# A table of crystals of four elements: effective electron mass, minimum direct gap, effective hole mass and mean nearest-neighbour distance

Here are 10 crystals of four elements, each with its effective electron mass, minimum direct gap, effective hole mass and mean nearest-neighbour distance as calculated using HSE06 in the unnamed code.

| crystal | electron mass (mₑ) | minimum direct gap (eV) | hole mass (mₑ) | mean nearest-neighbour distance (Å) |
|---|---|---|---|---|
| LiYRhSb (F-43m) | 0.331 | 1.34 | 0.24 | 2.8546 |
| Ga6SbAsP4 (C222) | 0.139 | 1.52 | 0.19 | 2.4090 |
| BaTiAl2O6 (R32) | 0.921 | 3.09 | 1.01 | 1.9043 |
| ScAlIn2O6 (C2/m) | 0.334 | 3.24 | 1.48 | 1.9576 |
| TaNbAg2O6 (R3) | 0.749 | 3.65 | 1.73 | 2.0204 |
| ZrSnPb2O6 (Pmm2) | 0.348 | 3.96 | 0.90 | 2.0982 |
| BaCaTi2O6 (Pmm2) | 0.732 | 3.98 | 1.20 | 2.0110 |
| BaHfAl2O6 (R32) | 0.541 | 4.84 | 1.00 | 1.9893 |
| Lu2ScAlO6 (C2/m) | 0.530 | 5.56 | 1.17 | 1.9749 |
| ScGaB2O6 (R-3) | 1.598 | 6.67 | 2.02 | 1.5111 |

The effective hole mass and the mean nearest-neighbour distance pull in opposite directions for most of these crystals, a larger effective hole mass generally coming with a smaller mean nearest-neighbour distance. The trend is not without exceptions. The effective hole mass of TaNbAg2O6 is larger than that of BaTiAl2O6, 1.73 mₑ compared with 1.01 mₑ, but the mean nearest-neighbour distance of TaNbAg2O6 is larger: 2.0204 Å against 1.9043 Å. No crystal in the table has a mean nearest-neighbour distance above that of LiYRhSb, which comes to 2.8546 Å, and none falls below that of ScGaB2O6, at 1.5111 Å. It is worth remembering that such calculations say nothing about whether every one of these crystals can be synthesised. Some are known only as predictions.